**Computed maximum atomic spin moments of crystals that contain manganese**

Calculations with LDA in CP2K supplied the maximum atomic spin moments shown here for 10 crystals that contain manganese. Before the calculations, each structure was relaxed with PBEsol. Values of mean atomic mass follow from the formula alone.

```
crystal           mean atomic mass (u)  max. spin moment of an atom (μB)
CaMnAsBr (Pmm2)                   62.5                               4.7
Mn3Ga (I4/mmm)                    58.6                               3.0
Mn3Co3Ni2 (P4mm)                  57.4                               0.0
MnFe2Co (P4mm)                    56.4                               2.6
MgMnGe (P4/nmm)                   50.6                               2.3
MnSnO3 (R-3)                      44.3                               4.7
MnP (Pnma)                        43.0                               1.5
MnFeSO (R3m)                      39.7                               4.0
TiVMn2B2 (Fmm2)                   38.4                               0.4
KNaMnF4 (I4mm)                    27.6                               4.8
```

KNaMnF4 has the largest maximum atomic spin moment in the table, at 4.8 μB, and Mn3Co3Ni2 the smallest, at 0.0 μB. Comparing maximum atomic spin moment with mean atomic mass across the entries reveals no clear pattern.